Crystals that contain antimony: maximum atomic spin moment and degree of spin polarisation near the Fermi level

Calculations with PBE in FLEUR provide the maximum atomic spin moment and degree of spin polarisation near the Fermi level of 8 crystals that contain antimony, which are given in the table below. Before the present calculations, all structures were relaxed with PBEsol. The mean atomic mass follows from the formula and is therefore not a calculated result.

```
crystal         structure  mean atomic mass (u)  max. spin moment of an atom (μB)  degree of spin polarisation (%)
LiReBiSb           I4/mmm                130.97                             0.146                             5.08
Co3Cu3Sb2           P-4m2                 76.37                             1.076                            44.88
FeSb            NiAs type                 88.80                             1.214                            34.29
Ba2VSbO6           P4/mmm                 54.34                             1.253                            80.08
TmNiSb       half-Heusler                116.46                             1.489                            90.98
ZrCrSb2             P-3m1                 96.69                             2.779                            25.57
Mn3Ni2PtSb3          P3m1                 93.62                             3.663                            92.07
HoSb            rock salt                143.34                             3.665                            96.60
```

On the whole, the crystals with the higher degree of spin polarisation near the Fermi level are also those with the larger maximum atomic spin moment. An exception is Co3Cu3Sb2. Its degree of spin polarisation near the Fermi level of 44.88 % exceeds the 25.57 % of ZrCrSb2, but its maximum atomic spin moment, 1.076 μB, is smaller than that of ZrCrSb2, 2.779 μB. The maximum atomic spin moment ranges from 0.146 μB for LiReBiSb to 3.665 μB for HoSb. Although the degree of spin polarisation near the Fermi level is almost equal for TmNiSb (90.98 %) and Mn3Ni2PtSb3 (92.07 %), the maximum atomic spin moment differs markedly, at 1.489 μB against 3.663 μB.